Calculated change in volume per atom and distance to the site's neighbours for point defects in crystals that contain niobium

For 10 point defects in crystals that contain niobium, the table gives the change in volume per atom and distance to the site's neighbours as calculated with PET-MAD-S 1.6 in UPET.

```
crystal,crystal structure,defect,change in volume (%),mean distance to neighbours (Å)
NbB,Cmcm,"Se-doped, cell of 28 atoms",2.906,2.2371
TaNbO5,P2/m,"Hf-doped, cell of 28 atoms",1.406,2.0690
TaNbW2,P2/m,25% Zr,1.164,2.8423
Nb2O5,Pmmn,10% Cl,0.712,2.5130
Nb,bcc,"Zr-doped, cell of 32 atoms",0.695,2.9417
ZrNb2C3,P-3m1,16.7% O,0.602,2.3870
Ta2Nb2P3N,C2,8.33% Si,0.486,2.4786
TiNbAl5Cu,P4/mmm,"Ta-doped, cell of 32 atoms",-0.068,2.8145
ZrNbC2,R-3m,14.3% Sc,-0.329,2.3217
TiTaNb2C2,P3m1,"V-doped, cell of 24 atoms",-1.227,2.0869
```

The distance to the site's neighbours ranges from 2.0690 Å for Hf-doped TaNbO5 to 2.9417 Å for Zr-doped Nb. Comparing the change in volume per atom with the distance to the site's neighbours does not reveal any clear pattern here. Averaged over the 3 crystals that contain carbon, the distance to the site's neighbours is 2.2652 Å, compared with 2.5566 Å for the rest.